Computed change in volume per atom and distance to the site's neighbours for point defects in crystals that contain selenium

The table lists change in volume per atom and distance to the site's neighbours for 19 point defects in crystals that contain selenium, all computed with PBE in the unnamed plane-wave code.

\begin{tabular}{lrrrr}
\hline
crystal & crystal structure & defect & change in volume (\%) & mean distance to neighbours (Å) \\
\hline
TeSe5 & P1 & P-doped, cell of 30 atoms & -3.09 & 2.30 \\
CaHgGeSe3 & P-6 & Ga-doped, cell of 36 atoms & -1.80 & 2.34 \\
ZnCd2HgSe4 & Cm & Cu-doped, cell of 32 atoms & -2.36 & 2.46 \\
Ge2Se3S & C2 & 16.7\% As & -3.39 & 2.47 \\
MgZnSe2 & P3m1 & Cu-doped, cell of 36 atoms & -0.49 & 2.47 \\
Cd3Hg2SeS4 & R3m & 12.5\% In & 0.76 & 2.55 \\
Mg4TeSe3 & R3m & As-doped, −3\% biaxial strain in the (0001) plane, cell of 32 atoms & 0.70 & 2.56 \\
FeCuSeO & P3m1 & 25\% Cl & -0.72 & 2.56 \\
GaCuSeS & Cc & 25\% Cd, +0.75\% biaxial strain in the (001) plane & 5.36 & 2.60 \\
MnSe & rock salt & Ni-doped, cell of 28 atoms & -1.63 & 2.60 \\
Cd2TeSe & P-4m2 & Ga-doped, cell of 32 atoms & -0.16 & 2.69 \\
Hg5Te3Se2 & R3m & Ga-doped, cell of 30 atoms & -0.45 & 2.70 \\
ZnNiSe2 & R-3m & Ga-doped, −1.6\% biaxial strain in the (0001) plane, cell of 28 atoms & 0.50 & 2.73 \\
ZnCdSeS & P3m1 & 11.1\% Sb & 1.17 & 2.76 \\
Pt3Te4Se2 & Cm & 4.17\% Bi & 0.10 & 2.78 \\
Cu2GeSe3 & Imm2 & Bi-doped, cell of 30 atoms & 2.38 & 2.81 \\
Cd5Se4S & Imm2 & 12.5\% Br & 3.24 & 2.95 \\
SnPb3TeSe3 & Cm & Bi-doped, cell of 32 atoms & 0.66 & 3.18 \\
Pb4Te2SeS & Fmmm & 25\% Cl & 1.05 & 3.27 \\
\hline
\end{tabular}

The distance to the site's neighbours and the change in volume per atom tend to move together: larger distance to the site's neighbours, larger change in volume per atom. Compare Bi-doped SnPb3TeSe3 and GaCuSeS with 25% Cd: the distance to the site's neighbours of Bi-doped SnPb3TeSe3 is larger (3.18 Å against 2.60 Å), while its change in volume per atom is smaller (0.66 % against 5.36 %). At 5.36 %, the change in volume per atom of GaCuSeS with 25% Cd is the largest here. The change in volume per atom of Ge2Se3S with 16.7% As, -3.39 %, is the smallest. Averaged over the 3 crystals that contain copper, the change in volume per atom is 2.34 %, against -0.32 % for the rest.